Summary of band gaps across crystals that contain gallium

For 7 crystals that contain gallium, the table lists band gaps. These are calculated values, obtained with PBE in FLEUR. The mean atomic mass isn't a calculated result, of course: it follows directly from the formula.

```
crystal    structure  mean atomic mass (u)  band gap (eV)
GaAl3N4           Pm                 25.84           3.37
AlGaInN3          Cm                 42.26           1.26
Sc4GaN5         R-3m                 31.96           0.40
Sc2GaInN4     I4/mmm                 41.31           0.15
V3Ga            Cmmm                 55.64           0.00
MgGa2Sb2        R-3m                 81.45           0.00
Ga2SbP           R3m                 73.05           0.00
```

The 4 crystals that contain nitrogen have a mean band gap of 1.29 eV, compared with 0.00 eV for the rest. Broadly, the larger the band gap, the lower the mean atomic mass, though the rule is not strict. AlGaInN3 goes against this: its band gap is larger than that of Sc4GaN5 (1.26 eV against 0.40 eV), yet its mean atomic mass is higher (42.26 u against 31.96 u).